Mean nearest-neighbour distance and density in crystals of space group P-6m2

The table lists the mean nearest-neighbour distance and density of 10 crystals of space group P-6m2. All values were calculated with LAK in VASP. A calculated result says nothing about synthesis. Some of these crystals are known only on paper.

| crystal | mean nearest-neighbour distance (Å) | density (g/cm³) |
|---|---|---|
| KGeAsCl2 | 2.676 | 2.9 |
| Ti4AlSiC2 | 2.292 | 4.1 |
| V2SiAs2S2 | 2.411 | 4.5 |
| Ti4AlGeC2 | 2.305 | 4.7 |
| Ti4AlSnC2 | 2.341 | 5.1 |
| Ti3MoN4 | 2.159 | 6.1 |
| Ti4AlPbC2 | 2.353 | 6.2 |
| Ni3Si2 | 2.309 | 6.3 |
| VMoN2 | 2.117 | 7.6 |
| Pd2SnBi | 2.849 | 9.7 |

The mean nearest-neighbour distance ranges from 2.117 Å for VMoN2 to 2.849 Å for Pd2SnBi. Sorting by density gives no clear order in the mean nearest-neighbour distance.